Calculations with HSE06 in the unnamed plane-wave code have now been completed for 12 films with (11-20) faces, and the table presents the resulting ionisation energy, surface energy and electron affinity.

| crystal | crystal structure | film | ionisation energy (eV) | surface energy (J/m²) | electron affinity (eV) |
|---|---|---|---|---|---|
| Hf2CN4(11-20) | P-3m1 | 3.5 Å | 5.42 | 1.2 | 2.77 |
| La2MgMnO6(11-20) | R-3 | 11.0 Å | 6.98 | 1.2 | 3.75 |
| GaBiTeO6(11-20) | P312 | 5.2 Å | 8.13 | 1.0 | 4.32 |
| SrTa2O6(11-20) | P-31m | 7.9 Å | 8.54 | 1.0 | 2.63 |
| SnPb3O6(11-20) | R-3 | 11.9 Å | 5.73 | 0.6 | 3.80 |
| In4AsP3(11-20) | P3m1 | 8.4 Å | 5.73 | 0.5 | 3.67 |
| ZnInAsTe(11-20) | R3m | 10.7 Å | 5.48 | 0.4 | 3.98 |
| ScInS2(11-20) | P6_3/mmc | 3.7 Å | 6.09 | 0.4 | 2.99 |
| GaCdSbSe(11-20) | R3m | 10.8 Å | 5.42 | 0.4 | 3.72 |
| RbGaSbH(11-20) | P3m1 | 10.9 Å | 4.30 | 0.4 | 2.31 |
| ZnSe(11-20) | R3m | 4.0 Å | 6.53 | 0.3 | 2.96 |
| Mg2CdHgTe4(11-20) | P3m1 | 11.4 Å | 5.80 | 0.2 | 3.67 |

The electron affinity ranges from 2.31 eV for RbGaSbH(11-20) to 4.32 eV for GaBiTeO6(11-20). A comparison of ionisation energy and electron affinity across the table reveals no clear trend. Averaged over the 3 crystals that contain tellurium, the electron affinity is 3.99 eV. For the remaining crystals the mean is 3.18 eV. Hf2CN4(11-20) and ZnInAsTe(11-20) show that a similar ionisation energy need not imply a similar electron affinity: their ionisation energies are 5.42 eV and 5.48 eV, their electron affinities 2.77 eV and 3.98 eV.